The table lists the shear modulus, minimum optical phonon frequency, volume per atom and effective electron mass of 11 crystals that contain selenium, all calculated with PBEsol in GPAW.

```
crystal               shear modulus (GPa)  min. optical phonon at Γ (cm⁻¹)  volume per atom (Å³)  electron mass (mₑ)
RuTeSe (Pmn2_1)                        79                            109.9                 20.14               0.754
Zn4TeSe2S (Pmm2)                       28                             50.4                 22.77               0.105
Li2Se (antifluorite)                   26                            288.9                 17.80               0.369
Zn3Te2Se (Imm2)                        26                             53.8                 25.89               0.087
Zn3CdSe3S (R3m)                        25                             55.5                 22.84               0.098
GaInSeS (Pmn2_1)                       24                             44.0                 22.57               0.211
GaInSe2 (Pmn2_1)                       23                             41.4                 23.55               0.224
Cd3Te2Se (Imm2)                        15                             35.6                 31.80               0.049
BaSeS (Cc)                             12                             54.7                 30.35               0.259
Mg3Te2Se (I-4m2)                       12                             45.7                 30.75               0.187
CsKSe (half-Heusler)                    5                             85.1                 42.75               0.325
```

The volume per atom and the shear modulus broadly run against each other: crystals whose volume per atom is larger mostly have a lower shear modulus. The tendency fails for Zn3Te2Se relative to GaInSeS: the volume per atom is larger for Zn3Te2Se (25.89 Å³, as against 22.57 Å³), whereas the shear modulus is higher (26 GPa, as against 24 GPa). RuTeSe shows the highest shear modulus in the table (79 GPa), CsKSe the lowest (5 GPa). Calculations of this kind do not show whether all of these crystals can be made, and some of them exist only on paper.